We start from a table of 9 crystals that contain aluminium. For each one it gives the Fermi velocity and net spin moment per atom, as calculated with LDA in SIESTA. These calculations start from structures that had already been relaxed with PBEsol.

```json
[
  {"crystal": "MnAlNiIr", "structure": "Pmmm", "mean Fermi velocity (×10⁵ m/s)": 3.7, "net moment per atom (μB)": 1.06},
  {"crystal": "AlCoCuRu", "structure": "F-43m", "mean Fermi velocity (×10⁵ m/s)": 2.7, "net moment per atom (μB)": 0.33},
  {"crystal": "TiAlCoRh", "structure": "Pmmm", "mean Fermi velocity (×10⁵ m/s)": 2.6, "net moment per atom (μB)": 0.00},
  {"crystal": "Mn2AlW", "structure": "Heusler", "mean Fermi velocity (×10⁵ m/s)": 2.4, "net moment per atom (μB)": 0.22},
  {"crystal": "AlCoPt", "structure": "half-Heusler", "mean Fermi velocity (×10⁵ m/s)": 2.1, "net moment per atom (μB)": 0.56},
  {"crystal": "MnAlNiAu", "structure": "Pmmm", "mean Fermi velocity (×10⁵ m/s)": 2.1, "net moment per atom (μB)": 0.82},
  {"crystal": "AlCoRu", "structure": "half-Heusler", "mean Fermi velocity (×10⁵ m/s)": 2.1, "net moment per atom (μB)": 0.68},
  {"crystal": "AlCo2Ni", "structure": "Pmmm", "mean Fermi velocity (×10⁵ m/s)": 2.0, "net moment per atom (μB)": 0.60},
  {"crystal": "AlCoNi", "structure": "half-Heusler", "mean Fermi velocity (×10⁵ m/s)": 1.6, "net moment per atom (μB)": 0.47}
]
```

The net spin moment per atom does not follow the Fermi velocity in any clear way for these crystals. The 4 crystals that contain nickel have a mean net spin moment per atom of 0.74 μB. The others have a mean of 0.36 μB.